# Calculated elastic constant C11 and elastic constant C33 across crystals of four elements

Calculations with SevenNet-l3i5 in SevenNet 0.13.0 supplied the elastic constant C11 and elastic constant C33 shown here for 14 crystals of four elements. The mean atomic mass needs no calculation beyond the formula itself.

\begin{tabular}{lrrrr}
\hline
crystal & structure & C11 (GPa) & C33 (GPa) & mean atomic mass (u) \\
\hline
AlInBiAs & R3m & 59 & 74.3 & 106.43 \\
HgGeSnO & R3m & 55 & 68.0 & 101.98 \\
HgSiSnO & R3m & 66 & 88.6 & 90.85 \\
TiAlCuPt & P4mm & 133 & 179.4 & 83.37 \\
TaAl5CuW & P4/mmm & 169 & 228.8 & 70.41 \\
TmAg2B2C & I4/mmm & 158 & 294.7 & 69.72 \\
LuFe6Si3Ge3 & P-6m2 & 258 & 372.2 & 62.48 \\
Sc2GaInS6 & P-3m1 & 86 & 121.6 & 46.68 \\
Al3GaAg4O8 & R-3m & 257 & 417.2 & 44.38 \\
SrHfAl2O6 & P4/mmm & 312 & 352.0 & 41.61 \\
HfSi5SnC5 & P3m1 & 264 & 320.7 & 41.47 \\
AlGa2InO6 & P-3m1 & 271 & 289.8 & 37.72 \\
RbKZn2F6 & P4/mmm & 118 & 117.9 & 36.93 \\
ScTiGa2O6 & R3 & 292 & 220.0 & 32.83 \\
\hline
\end{tabular}

Values of elastic constant C11 range from 55 GPa for HgGeSnO up to 312 GPa for SrHfAl2O6. Across the table, elastic constant C33 mostly increases along with elastic constant C11, so a higher elastic constant C11 tends to mean a higher elastic constant C33. Consider ScTiGa2O6 and Al3GaAg4O8. Although the elastic constant C11 of ScTiGa2O6 is higher (292 GPa against 257 GPa), its elastic constant C33 is lower: 220.0 GPa against 417.2 GPa. The comparison of AlGa2InO6 with LuFe6Si3Ge3 runs against the tendency too: elastic constant C11 is 271 GPa for AlGa2InO6 and 258 GPa for LuFe6Si3Ge3, so AlGa2InO6 has the higher elastic constant C11, but elastic constant C33 is 289.8 GPa for AlGa2InO6 and 372.2 GPa for LuFe6Si3Ge3, which makes it lower for AlGa2InO6.